None of the values below were measured. The density and mean nearest-neighbour distance of these 18 crystals of space group P-3m1 were calculated with r2SCAN in VASP. The mean atomic mass is not a result of the calculations. It follows directly from the chemical formula.

| crystal | density (g/cm³) | mean nearest-neighbour distance (Å) | mean atomic mass (u) |
|---|---|---|---|
| Sn3Te2Se | 6.3 | 3.10 | 115.05 |
| BaMg2As2 | 4.1 | 2.83 | 67.16 |
| TaW2 | 18.4 | 2.77 | 182.88 |
| NbMo2 | 9.7 | 2.76 | 94.94 |
| Mg2PbS3 | 4.8 | 2.68 | 58.66 |
| PdPtSe2 | 10.2 | 2.63 | 114.86 |
| In4NiCu7 | 9.1 | 2.63 | 80.23 |
| HgPt2S3 | 9.8 | 2.44 | 114.49 |
| Hf6C5N | 12.9 | 2.28 | 95.42 |
| Ti8Al4CN3 | 4.3 | 2.27 | 34.06 |
| Ba3Sc2HfO9 | 6.2 | 2.25 | 54.96 |
| Hf4Mo2CN5 | 12.3 | 2.20 | 82.33 |
| YSc3Al2N6 | 4.6 | 2.19 | 30.15 |
| NbMoN2 | 8.6 | 2.19 | 54.22 |
| CeCuSnH | 7.6 | 2.17 | 80.85 |
| CeCuSiH | 6.5 | 2.10 | 58.19 |
| CsRe2BiO8 | 5.3 | 1.94 | 70.19 |
| Hf2CN4 | 8.3 | 1.71 | 60.72 |

Where the mean atomic mass is higher, the density is mostly higher too. Not every pair fits. With a mean atomic mass of 70.19 u, CsRe2BiO8 is ahead of NbMoN2 at 54.22 u, but its density of 5.3 g/cm³ is lower than the 8.6 g/cm³ of NbMoN2. Roomier packing explains it. In CsRe2BiO8 the volume per atom is 21.9 Å³, while in NbMoN2 it is 10.5 Å³, so CsRe2BiO8 ends up less dense despite its heavier atoms. The comparison of Sn3Te2Se with In4NiCu7 runs against the trend as well. Although Sn3Te2Se has the higher mean atomic mass (115.05 u versus 80.23 u), the density of Sn3Te2Se, at 6.3 g/cm³, is lower than the 9.1 g/cm³ found for In4NiCu7. Despite the heavier atoms of Sn3Te2Se, its density falls below that of In4NiCu7. The reason is that each of its atoms takes up 30.4 Å³, compared with 14.6 Å³ for In4NiCu7.